Calculations with PBEsol in VASP 6.6.1 gave the heat capacity at 300 K, band gap, linear thermal expansion coefficient at 300 K and Grüneisen parameter of 6 crystals that contain sodium. The table below shows the results. Band gaps calculated with PBEsol are usually smaller than measured ones.

| crystal | structure | isobaric heat capacity at 300 K (J/(K·mol of atoms)) | band gap (eV) | linear thermal expansion at 300 K (×10⁻⁶/K) | Grüneisen parameter at 300 K |
|---|---|---|---|---|---|
| Na3ScIn2S6 | C2/m | 23.8 | 1.784 | 18 | 1.4 |
| NaInSi | P4/nmm | 24.8 | 0.000 | 24 | 1.5 |
| NaMg5 | P-62m | 24.8 | 0.000 | 27 | 1.4 |
| NaLi2Rh3O6 | C2/m | 19.9 | 1.257 | 16 | 1.8 |
| K3NaMg4Sb4 | I4mm | 24.5 | 1.170 | 22 | 1.3 |
| NaLi3 | Fm-3m | 24.6 | 0.000 | 44 | 1.0 |

The band gap and the heat capacity at 300 K tend to move in opposite directions. A larger band gap usually goes with a lower heat capacity at 300 K. Na3ScIn2S6 goes against this tendency when set beside NaLi2Rh3O6. Its band gap is larger (1.784 eV against 1.257 eV). Its heat capacity at 300 K is higher (23.8 J/(K·mol of atoms) against 19.9 J/(K·mol of atoms)).